# Calculated values of band gaps for crystals that contain yttrium

For 10 crystals that contain yttrium, the table gives the band gaps as we calculate them with rSCAN, using VASP. A relaxation with PBE provides the crystal structures for these calculations. The mean atomic mass does not come from the calculations: it follows from the formula.

| crystal | mean atomic mass (u) | band gap (eV) |
|---|---|---|
| YClO (P4/nmm) | 46.79 | 5.64 |
| Y2Si3N4O3 (P-42_1m) | 30.51 | 3.25 |
| YScIn2N4 (Pmm2) | 52.44 | 1.70 |
| Y4AsClO4 (P2/m) | 53.00 | 1.21 |
| YGaN2 (P3m1) | 46.66 | 1.18 |
| Y2ZrS2N2 (P-6m2) | 51.60 | 1.17 |
| YIn2N3 (Immm) | 60.09 | 0.74 |
| YGaInN3 (I4mm) | 52.58 | 0.40 |
| YGa2InN4 (Pmm2) | 49.90 | 0.39 |
| YAl2Ga4SbN8 (I-4m2) | 40.97 | 0.00 |

The mean atomic mass does not follow the band gap in any clear way in this set. We split the table into the 3 crystals that contain oxygen and the others. The mean band gap is 3.37 eV for the first group and 0.80 eV for the second.